Results for crystals of space group P4/mmm that contain oxygen: band gaps

I computed the band gaps for 12 crystals of space group P4/mmm that contain oxygen with revPBE, using FLEUR, and collect the results in the following table. The structures used here had already been relaxed with PBE. I did not calculate the mean atomic mass. It is fixed by the chemical formula alone.

```
crystal,band gap (eV),mean atomic mass (u)
Ag6BrClO2,0.000,79.46
ZrSnPb2O6,2.282,72.03
TaAlPb2O6,1.633,71.83
Ba2TaRuO6,0.000,65.27
KLaHf2O6,3.393,63.10
Ba2TaFeO6,0.000,60.74
Ba2ZrSnO6,2.079,58.06
Sr2HfSnO6,2.486,56.84
KLaSn2O6,1.287,51.14
Sr2ZrSnO6,2.424,48.12
Ca2ZrSnO6,2.610,38.61
CaCuO2,0.000,33.91
```

In this table I find no clear relation between the mean atomic mass and the band gap. Down the group, the band gap drops at every step: Ca2ZrSnO6 2.610 eV, Sr2ZrSnO6 2.424 eV, Ba2ZrSnO6 2.079 eV.